# Computed density and volume per atom for crystals of three elements

The density and volume per atom of 8 crystals of three elements were computed at the PET-MAD-S 1.6 level with UPET 0.3.1. The table below gives the results. The mean atomic mass column followed directly from each formula and was not calculated.

```
crystal          density (g/cm³)  volume per atom (Å³)  mean atomic mass (u)
SnPbO3 (I4/mcm)              9.2                  13.5                    75
Ru2AsP (Pmn2_1)              8.9                  14.4                    77
Nb2VN3 (P-62m)               7.6                  10.2                    46
AlAgO2 (R-3m)                6.3                  11.0                    42
Cu2IBr (P-4m2)               5.6                  24.9                    83
WAsO5 (Pnma)                 5.3                  15.1                    48
ZrTi7N4 (Amm2)               5.2                  12.8                    40
Be2CuH6 (C222)               2.0                   8.1                    10
```

Where the mean atomic mass was higher, the volume per atom was usually larger too. Nb2VN3 (mean atomic mass 46 u, volume per atom 10.2 Å³) and ZrTi7N4 (mean atomic mass 40 u, volume per atom 12.8 Å³) did not fit: the crystal with the higher mean atomic mass had the smaller volume per atom. Cu2IBr had the largest volume per atom, at 24.9 Å³, and Be2CuH6 the smallest, at 8.1 Å³.